**Table of lattice parameter a, formation energy, band gap and minimum optical phonon frequency for crystals of space group I-4 that contain sulfur**

For 6 crystals of space group I-4 that contain sulfur, the lattice parameter a, formation energy, band gap and minimum optical phonon frequency were calculated at the LDA level using CP2K. The results are collected in the following table.

\begin{tabular}{lrrrr}
\hline
crystal & a (Å) & formation energy (eV/atom) & band gap (eV) & min. optical phonon at Γ (cm⁻¹) \\
\hline
YGaCu2S4 & 5.33 & -1.02 & 1.40 & 59 \\
AlGaAg2S4 & 5.59 & -0.75 & 1.30 & 36 \\
YInAg2S4 & 5.70 & -0.88 & 1.25 & 26 \\
ZnCuAgGeS4 & 5.28 & -0.53 & 0.35 & 60 \\
GaTlCu2S4 & 5.38 & -0.54 & 0.00 & 69 \\
ZnCuAgSnS4 & 5.42 & -0.52 & 0.00 & 56 \\
\hline
\end{tabular}

The lattice parameter a is largest for YInAg2S4 and smallest for ZnCuAgGeS4, at 5.70 Å and 5.28 Å respectively. In general, the larger the lattice parameter a, the lower the minimum optical phonon frequency, although the trend is not strict. Compare GaTlCu2S4 and YGaCu2S4: the lattice parameter a is 5.38 Å for GaTlCu2S4 and 5.33 Å for YGaCu2S4, so GaTlCu2S4 has the larger lattice parameter a. Its minimum optical phonon frequency, however, is higher: 69 cm⁻¹ against 59 cm⁻¹.